We calculated the density, bulk modulus and volume per atom for 11 crystals that contain molybdenum and collected the results in the table below. The method was EAM, and the program was LAMMPS 22 Jul 2025.

| crystal | structure | density (g/cm³) | bulk modulus (GPa) | volume per atom (Å³) |
|---|---|---|---|---|
| TiMo3 | Cmmm | 8.7 | 209.11 | 16.0 |
| Ti3Mo4 | C2/m | 7.6 | 170.70 | 16.4 |
| WMo8 | I4/mmm | 11.2 | 274.50 | 15.7 |
| AlCu2Mo | F-43m | 7.3 | 102.98 | 14.2 |
| TaW14Mo | I-42m | 17.7 | 264.21 | 16.7 |
| TaMo2 | Cmcm | 12.6 | 236.69 | 16.3 |
| NiMo3 | Fm-3m | 9.7 | 192.71 | 14.9 |
| ZrPd6Mo | Pmm2 | 10.5 | 158.70 | 16.3 |
| TaW5Mo2 | I4/mmm | 16.7 | 278.48 | 16.1 |
| TiMo2 | P2_1/m | 8.2 | 187.66 | 16.3 |
| Ti2TaCo8Mo | P3m1 | 9.0 | 169.69 | 13.0 |

The bulk modulus and the density tended to move together. Crystals whose bulk modulus was higher mostly had a density that was higher. The trend did not hold for every pair. TiMo3 had the higher bulk modulus (209.11 GPa against 158.70 GPa), yet its density (8.7 g/cm³) was lower than that of ZrPd6Mo (10.5 g/cm³).